Calculated net spin moments per atom of crystals that contain titanium

The following table gives calculated values for the net spin moments per atom of 10 crystals that contain titanium. The calculations were carried out in SIESTA with LDA. All structures had been relaxed beforehand, using r2SCAN. The mean atomic mass given in the table is not a result of the calculations. It follows directly from the chemical formula.

```json
[
  {"crystal": "TiAg3", "structure": "P6_3/mmc", "mean atomic mass (u)": 92.9, "net moment per atom (μB)": 0.23},
  {"crystal": "Hf2TiVO8", "structure": "Pmm2", "mean atomic mass (u)": 48.6, "net moment per atom (μB)": 0.08},
  {"crystal": "TiCl2", "structure": "fluorite", "mean atomic mass (u)": 39.6, "net moment per atom (μB)": 0.67},
  {"crystal": "HfTi2VO8", "structure": "C222", "mean atomic mass (u)": 37.8, "net moment per atom (μB)": 0.08},
  {"crystal": "Sr2TiVO6", "structure": "P4/mmm", "mean atomic mass (u)": 37.0, "net moment per atom (μB)": 0.05},
  {"crystal": "Ti3Cr2N5", "structure": "C2/m", "mean atomic mass (u)": 31.8, "net moment per atom (μB)": 0.39},
  {"crystal": "Ti3CrAlN5", "structure": "Cm", "mean atomic mass (u)": 29.3, "net moment per atom (μB)": 0.11},
  {"crystal": "Ca2TiVO6", "structure": "P4/mmm", "mean atomic mass (u)": 27.5, "net moment per atom (μB)": 0.04},
  {"crystal": "TiV3O8", "structure": "Cm", "mean atomic mass (u)": 27.4, "net moment per atom (μB)": 0.25},
  {"crystal": "TiVO4", "structure": "I-4m2", "mean atomic mass (u)": 27.1, "net moment per atom (μB)": 0.15}
]
```

Among these crystals, the net spin moment per atom is largest for TiCl2 and smallest for Ca2TiVO6, with values of 0.67 μB and 0.04 μB respectively. Knowing the mean atomic mass of a crystal in this table does not allow a reliable guess at its net spin moment per atom. Averaged over the 6 crystals that contain vanadium, the net spin moment per atom comes to 0.11 μB, compared with 0.35 μB for the others.